Computed maximum shift of a host atom, outward shift of the neighbours and defect formation energy for a set of point defects in crystals that contain magnesium

Listed: maximum shift of a host atom, outward shift of the neighbours and defect formation energy of 13 point defects in crystals that contain magnesium. All values were calculated with SevenNet-0 in SevenNet.

| crystal | crystal structure | defect | max. shift of a host atom (Å) | mean outward shift of neighbours (Å) | defect formation energy (eV) |
|---|---|---|---|---|---|
| MgAlGaO4 | R3m | O vacancy (next to 1 Ga and 3 Mg), cell of 27 atoms | 0.703 | -0.1 | 5.8 |
| MgZnO2 | I4_1/amd | O vacancy, cell of 31 atoms | 0.557 | -0.1 | 5.6 |
| MgZn2O3 | P3m1 | Zn vacancy (site 2 of 4), cell of 35 atoms | 0.437 | 0.4 | 5.3 |
| MgCdI4 | – | I vacancy (next to 1 Cd and 2 Mg), sheet, cell of 35 atoms | 0.366 | 0.3 | 1.3 |
| Mg2HfSiO6 | R3 | O vacancy (1-fold site), cell of 39 atoms | 0.267 | -0.2 | 7.1 |
| MgZn2Cd3S6 | Cm | Cd vacancy (site 3 of 3), cell of 23 atoms | 0.237 | -0.1 | 3.3 |
| MgZnSn2O6 | R3 | Sn-on-Zn antisite, cell of 40 atoms | 0.208 | 0.2 | 1.7 |
| Mg2NCl | R-3m | Mg vacancy, cell of 27 atoms | 0.202 | 0.2 | 4.3 |
| RbKMg2F6 | P4/mmm | F vacancy (site 1 of 3), cell of 29 atoms | 0.131 | 0.1 | 5.3 |
| MgO | rock salt | Mg vacancy, cell of 31 atoms | 0.110 | 0.1 | 2.5 |
| Mg2ZnCdO4 | R-3m | Cd vacancy, cell of 31 atoms | 0.095 | 0.1 | 2.8 |
| MgIr2O4 | spinel | Mg-on-Ir antisite, cell of 28 atoms | 0.087 | 0.0 | -6.3 |
| Mg7Zn | P-6m2 | Mg-on-Zn antisite, cell of 48 atoms | 0.061 | 0.1 | 0.0 |

The O vacancy in Mg2HfSiO6 has the highest defect formation energy (7.1 eV) and the Mg-on-Ir antisite in MgIr2O4 the lowest defect formation energy (-6.3 eV). A larger maximum shift of a host atom tends to go with a higher defect formation energy, though not in every case. Against the tendency, the defect formation energy of the I vacancy in MgCdI4 is lower than that of the F vacancy in RbKMg2F6 (1.3 eV against 5.3 eV), although the I vacancy in MgCdI4 has the larger maximum shift of a host atom (0.366 Å against 0.131 Å). The energies listed are for neutral defects, with the pure elements as the source and sink of the exchanged atoms.